Table of distance to the site's neighbours and change in volume per atom for nickel-doped crystals that contain phosphorus

For 10 nickel-doped crystals that contain phosphorus, the distance to the site's neighbours and change in volume per atom were calculated with PET-OMat-S in UPET and are given in the table.

| crystal | crystal structure | defect | mean distance to neighbours (Å) | change in volume (%) |
|---|---|---|---|---|
| Al2Ga3As2P3 | Cm | Ni-doped, cell of 30 atoms | 2.284 | -1.368 |
| CdGeP2 | I-42d | Ni-doped, cell of 32 atoms | 2.203 | -1.306 |
| MgCuP | Pnma | Ni-doped, cell of 24 atoms | 2.399 | -1.154 |
| Al4As3P | P-43m | Ni-doped, cell of 32 atoms | 2.346 | -1.019 |
| LiZnP | half-Heusler | Ni-doped, cell of 48 atoms | 2.425 | -0.807 |
| RhP2 | P2_1/c | Ni-doped, cell of 36 atoms | 2.330 | -0.728 |
| CaCuP | P6_3/mmc | Ni-doped, cell of 24 atoms | 2.271 | -0.393 |
| LiFeP | P4/nmm | Ni-doped, cell of 24 atoms | 2.257 | -0.258 |
| CoP3 | Im-3 | Ni-doped, cell of 32 atoms | 2.269 | 0.367 |
| CoP | Pnma | Ni-doped, cell of 32 atoms | 2.458 | 0.389 |

Sorting by the distance to the site's neighbours gives no clear order in the change in volume per atom. A similar distance to the site's neighbours does not imply a similar change in volume per atom: Ni-doped CaCuP and Ni-doped CoP3 have distances to the site's neighbours of 2.271 Å and 2.269 Å but changes in volume per atom of -0.393 % and 0.367 %.